Below are calculated values of minimum direct gap, shear modulus, elastic constant C12 and mean nearest-neighbour distance for 6 crystals that contain nitrogen. The calculations used optB88-vdW in VASP.

```
crystal,minimum direct gap (eV),shear modulus (GPa),C12 (GPa),mean nearest-neighbour distance (Å)
BN (P-6m2),4.5,96.6,198,1.449
BN (wurtzite),8.3,385.1,131,1.567
B4PN3 (P-43m),2.0,261.8,132,1.670
AlN (P-6m2),2.0,50.5,262,1.816
GaN (P-6m2),1.6,42.5,210,1.862
YN (rock salt),0.6,125.0,82,2.447
```

Of all entries, AlN shows the highest elastic constant C12 (262 GPa). The lowest elastic constant C12 belongs to YN (82 GPa). In this table, the elastic constant C12 tends to be lower where the shear modulus is higher. BN (wurtzite) and YN do not fit the tendency. The shear modulus is 385.1 GPa for BN (wurtzite) and 125.0 GPa for YN. The elastic constant C12 is 131 GPa for BN (wurtzite) and 82 GPa for YN, so the elastic constant C12 of BN (wurtzite) is higher. BN (P-6m2) 198 GPa, AlN 262 GPa, GaN 210 GPa: one element is replaced by the one below it in the same group. The elastic constant C12 follows no single direction.